# Point defects in crystals that contain germanium: maximum shift of a host atom, defect formation energy and outward shift of the neighbours

None of the numbers in this table were measured. They are the maximum shift of a host atom, defect formation energy and outward shift of the neighbours of 13 point defects in crystals that contain germanium, computed with MACE-MPA-0 in MACE.

```
crystal,crystal structure,defect,max. shift of a host atom (Å),defect formation energy (eV),mean outward shift of neighbours (Å)
Ge3Sn,P6_3mc,"Ge-on-Sn antisite, cell of 32 atoms",0.1,-0.05,-0.12
SiGe5,P6_3mc,"Ge-on-Si antisite, cell of 48 atoms",0.1,-0.03,0.05
Ge3C,P3m1,"C vacancy, cell of 35 atoms",1.6,0.21,-0.23
SiGeSn2,R3m,"Sn-on-Ge antisite, cell of 28 atoms",0.1,0.24,0.12
HfNi2PdGe2,P4mm,"Ni-on-Hf antisite, cell of 24 atoms",0.2,1.78,-0.06
SiGe3,Cm,"Ge vacancy (site 8 of 9), cell of 35 atoms",0.5,1.88,-0.35
Si2Ge,P3m1,"Si vacancy (site 8 of 8), cell of 47 atoms",0.3,2.07,-0.24
ScGeSbTe4,–,"Te-on-Sc antisite, sheet, cell of 28 atoms",1.3,2.46,-0.12
La3CuGeSe7,P6_3,"Ge-on-Se antisite (site 1 of 3), cell of 24 atoms",0.3,2.52,-0.26
SrPtGe3,I4mm,"Sr vacancy, cell of 24 atoms",0.1,2.86,-0.03
TiPtGe,half-Heusler,"Ti-on-Pt antisite, cell of 48 atoms",0.1,3.48,0.01
MoSiGe,I4mm,"Ge-on-Mo antisite, cell of 27 atoms",0.1,3.64,0.09
MgGeO3,C2/m,"O vacancy (site 3 of 3), cell of 29 atoms",0.3,3.77,-0.27
```

The largest outward shift of the neighbours belongs to the Sn-on-Ge antisite in SiGeSn2 (0.12 Å), while the Ge vacancy in SiGe3 has the smallest (-0.35 Å). As a rule of thumb, the maximum shift of a host atom runs against the outward shift of the neighbours here. A crystal whose outward shift of the neighbours is larger mostly has a maximum shift of a host atom that is smaller. The tendency does not hold everywhere. Compared with the O vacancy in MgGeO3, the C vacancy in Ge3C has a larger outward shift of the neighbours (-0.23 Å against -0.27 Å) but a larger maximum shift of a host atom (1.6 Å against 0.3 Å).

The defects are neutral, and the energies listed assume that atoms are exchanged with the pure elements.